**Calculated in-plane Young's modulus and band gap for a set of single layers**

The table lists 7 single layers. For each, the in-plane Young's modulus and band gap come from LDA calculations run in CP2K 2026.2.

| crystal | in-plane Young's modulus (N/m) | band gap (eV) |
|---|---|---|
| YTeCl | 38.7 | 1.50 |
| GeBi2Te3Se | 92.4 | 0.21 |
| GaInTe2 | 53.6 | 1.36 |
| ZnSnS2 | 61.8 | 1.33 |
| AlB3N4 | 192.2 | 4.45 |
| TiTeSe | 55.7 | 0.00 |
| BiTeCl | 31.4 | 1.83 |

The in-plane Young's modulus does not follow the band gap in any clear way in this set. The band gap ranges from 0.00 eV for TiTeSe to 4.45 eV for AlB3N4.